**Effective electron mass, density and mean nearest-neighbour distance for a set of crystals that contain tantalum**

Calculations with PBEsol in the unnamed code give the effective electron mass, density and mean nearest-neighbour distance of the 7 crystals that contain tantalum listed here.

| crystal | structure | electron mass (mₑ) | density (g/cm³) | mean nearest-neighbour distance (Å) |
|---|---|---|---|---|
| TaNbH2O6 | R3 | 0.6 | 6.928 | 1.549 |
| Na2TaNbO6 | R3 | 0.6 | 5.811 | 2.014 |
| K2TaNbO6 | Cm | 0.5 | 5.839 | 2.096 |
| TaNbAg2O6 | R3 | 0.7 | 8.117 | 2.017 |
| K2TaNbO6 | R3m | 0.5 | 5.844 | 2.100 |
| TaAgO3 | cubic perovskite | 0.3 | 9.065 | 2.139 |
| KTaO3 | cubic perovskite | 0.4 | 7.032 | 2.158 |

On the whole, the crystals whose effective electron mass is larger are those whose mean nearest-neighbour distance is smaller. The trend does not hold everywhere. Compared with TaNbH2O6, TaNbAg2O6 has a larger effective electron mass (0.7 mₑ against 0.6 mₑ), but its mean nearest-neighbour distance is larger (2.017 Å against 1.549 Å). Among these crystals, the effective electron mass is largest for TaNbAg2O6 and smallest for TaAgO3, at 0.7 mₑ and 0.3 mₑ respectively.